The following table holds calculated values. It gives the elastic constant C13 and transverse speed of sound for 7 crystals that contain oxygen. The calculations used AM05 in VASP.

| crystal | C13 (GPa) | transverse speed of sound (km/s) |
|---|---|---|
| SiO2 (P3_221) | 5.93 | 4.114 |
| SrMgO2 (P4/mmm) | 57.01 | 4.116 |
| Sr2TiPbO6 (P4/mmm) | 76.58 | 3.571 |
| Sr2SiO4 (I4/mmm) | 83.86 | 3.956 |
| ScGaCu2O4 (P-3m1) | 104.50 | 3.061 |
| GaInCu2O4 (P-3m1) | 106.15 | 2.630 |
| HfGeO4 (I-4m2) | 141.69 | 2.947 |

No crystal in the table has a transverse speed of sound above that of SrMgO2, which is 4.116 km/s. None has a transverse speed of sound below that of GaInCu2O4, which is 2.630 km/s. The table shows a tendency. The transverse speed of sound mostly falls as the elastic constant C13 grows. SrMgO2 and SiO2 form an exception. SrMgO2 has the higher elastic constant C13 of the two, with 57.01 GPa against 5.93 GPa. Its transverse speed of sound, however, is higher, with 4.116 km/s against 4.114 km/s.